### Computed electron affinity, band gap and ionisation energy of films with (11-20) faces

Calculated electron affinity, band gap and ionisation energy for 10 films with (11-20) faces are given in the table. The calculations used HSE06+D3(BJ) as implemented in VASP. Before these calculations, the structures were relaxed with a different method, PBE.

| crystal | crystal structure | film | electron affinity (eV) | band gap (eV) | ionisation energy (eV) |
|---|---|---|---|---|---|
| ZnCd2S3(11-20) | P3m1 | 8.1 Å | 3.814 | 2.9 | 6.7 |
| LiCl(11-20) | wurtzite | 11.8 Å | 1.430 | 7.2 | 8.6 |
| MgZnO2(11-20) | P3m1 | 8.2 Å | 3.176 | 3.7 | 6.9 |
| RbKH2(11-20) | R-3m | 8.3 Å | 0.878 | 3.1 | 4.0 |
| CuCl(11-20) | wurtzite | 7.6 Å | 3.181 | 3.1 | 6.3 |
| Al3SbAsP(11-20) | P3m1 | 8.2 Å | 4.020 | 1.6 | 5.6 |
| Cd2SeS(11-20) | P3m1 | 4.3 Å | 3.460 | 3.2 | 6.6 |
| Al4AsP3(11-20) | R3m | 7.9 Å | 4.068 | 2.0 | 6.1 |
| GaInSb2(11-20) | P3m1 | 4.5 Å | 3.520 | 1.9 | 5.5 |
| Ga2SiTe(11-20) | P3m1 | 6.2 Å | 4.255 | 1.1 | 5.3 |

Crystals with a larger electron affinity tend to have a smaller band gap, although the trend is not strict. An exception is MgZnO2(11-20): its electron affinity (3.176 eV) is larger than that of RbKH2(11-20) (0.878 eV), yet its band gap (3.7 eV) is larger than that of RbKH2(11-20) (3.1 eV).